**Calculated formation energy, volume per atom and maximum atomic spin moment of crystals of space group P3m1**

The table below lists the formation energy, volume per atom and maximum atomic spin moment of 6 crystals of space group P3m1. All values were calculated with PBEsol using SIESTA.

```
crystal   formation energy (eV/atom)  volume per atom (Å³)  max. spin moment of an atom (μB)
MnZn5Te6                     -0.1961                 29.12                              4.64
Zn5FeTe6                     -0.1240                 28.57                              3.43
ZnCoSO                       -0.5601                 14.67                              2.47
InCoCu                        0.3020                 13.97                              0.94
FeNiPt2                      -0.0421                 13.29                              2.80
MnCoNi2                       0.0093                 10.31                              1.06
```

A tendency is seen for the formation energy to decrease as the volume per atom increases: crystals with a larger volume per atom mostly show a lower formation energy. An exception is provided by MnZn5Te6 and ZnCoSO. The volume per atom is larger for MnZn5Te6, at 29.12 Å³ compared with 14.67 Å³, yet the formation energy of MnZn5Te6 is higher, at -0.1961 eV/atom compared with -0.5601 eV/atom. The highest formation energy in the table is found for InCoCu (0.3020 eV/atom), and the lowest formation energy for ZnCoSO (-0.5601 eV/atom).